# Notes on ionisation energy and electron affinity of films that contain oxygen

For 7 films that contain oxygen I calculated the ionisation energy and electron affinity with PBEsol, using GPAW. The results are in the table. Before these calculations I had relaxed all crystal structures with PBE.

```
crystal          crystal structure                    film  ionisation energy (eV)  electron affinity (eV)
ZrO2(010)                        –  8 Å, Zr at the surface                    3.82                    1.59
TeO2(010)               P2_12_12_1                   5.1 Å                    5.39                    2.50
MgCu2O3(100)                  Pmmn                   8.1 Å                    4.58                    4.41
Ge2N2O(010)                 Cmc2_1                   5.8 Å                    6.33                    4.83
InGaZnO4(11-20)                R3m                   6.7 Å                    6.47                    5.01
MgTaNbO6(100)               P4_2nm                   9.5 Å                    7.98                    5.36
TiNiO3(0001)                   R-3                  18.4 Å                    6.83                    6.79
```

Sorting by ionisation energy roughly sorts by electron affinity too, since higher ionisation energies tend to come with larger electron affinities. An exception is TeO2(010): its ionisation energy is higher than that of MgCu2O3(100) (5.39 eV against 4.58 eV), yet its electron affinity is smaller (2.50 eV against 4.41 eV). MgTaNbO6(100) has the highest ionisation energy in the table, 7.98 eV, and ZrO2(010) has the lowest ionisation energy, 3.82 eV.